# Maximum zone-centre phonon frequency without LO shift, Debye temperature and elastic constant C11, crystals of two elements

Listed below are 13 crystals of two elements. Their maximum zone-centre phonon frequency without LO shift, Debye temperature and elastic constant C11 were calculated in the unnamed code with PBEsol.

| crystal | structure | max. phonon at Γ, no LO shift (cm⁻¹) | elastic Debye temperature (K) | C11 (GPa) |
|---|---|---|---|---|
| ThCd3 | P6_3/mmc | 150.26 | 164.5 | 97.57 |
| YH2 | fluorite | 1115.35 | 506.6 | 132.29 |
| MoPb2 | P6_222 | 155.90 | 225.5 | 151.89 |
| GaP | wurtzite | 366.21 | 431.1 | 161.29 |
| Si13Sn | R3 | 500.56 | 546.9 | 171.53 |
| Si13Ge | R3 | 504.50 | 589.3 | 180.49 |
| SnC | zinc blende | 554.47 | 469.8 | 209.75 |
| Nb7V | I4/mmm | 228.98 | 244.6 | 218.10 |
| ScNi2 | cubic Laves | 341.81 | 455.8 | 228.98 |
| TaCu | CsCl type | 149.99 | 240.6 | 229.57 |
| ThPt2 | cubic Laves | 220.57 | 257.7 | 275.84 |
| Ti3W5 | Im-3m | 287.64 | 286.5 | 321.92 |
| TaW7 | Pm-3 | 243.14 | 339.0 | 593.29 |

On the whole, the higher the maximum zone-centre phonon frequency without LO shift, the higher the Debye temperature. An exception is YH2: its maximum zone-centre phonon frequency without LO shift is higher than that of Si13Ge (1115.35 cm⁻¹ against 504.50 cm⁻¹), yet its Debye temperature is lower (506.6 K against 589.3 K). Maximum zone-centre phonon frequency without LO shift ranges from 149.99 cm⁻¹ for TaCu to 1115.35 cm⁻¹ for YH2.